### Status of the lattice parameter a, density and electronic permittivity calculations for crystals of space group Imma

I have now computed lattice parameter a, density and electronic permittivity for 7 crystals of space group Imma with PBEsol, running VASP 6.6.1, and the results are collected in the following table.

| crystal | a (Å) | density (g/cm³) | electronic relative permittivity |
|---|---|---|---|
| Li2HSCl | 6.22 | 1.48 | 2.7 |
| Mg2H3F | 6.06 | 1.90 | 3.3 |
| ZnAlGaO4 | 5.77 | 5.39 | 3.8 |
| MgGaInO4 | 6.06 | 5.56 | 3.9 |
| LuAlO3 | 5.17 | 8.36 | 4.2 |
| SrSnO3 | 5.72 | 6.35 | 4.4 |
| Si2GeN4 | 5.58 | 4.96 | 5.8 |

I find the highest electronic permittivity for Si2GeN4, at 5.8, and the lowest electronic permittivity for Li2HSCl, at 2.7. As far as I can see, the lattice parameter a tends to run against the electronic permittivity: where the electronic permittivity is higher, the lattice parameter a is usually smaller. The trend fails for MgGaInO4 and ZnAlGaO4. MgGaInO4 leads in electronic permittivity, 3.9 to 3.8, and yet its lattice parameter a of 6.06 Å is larger than the 5.77 Å of ZnAlGaO4.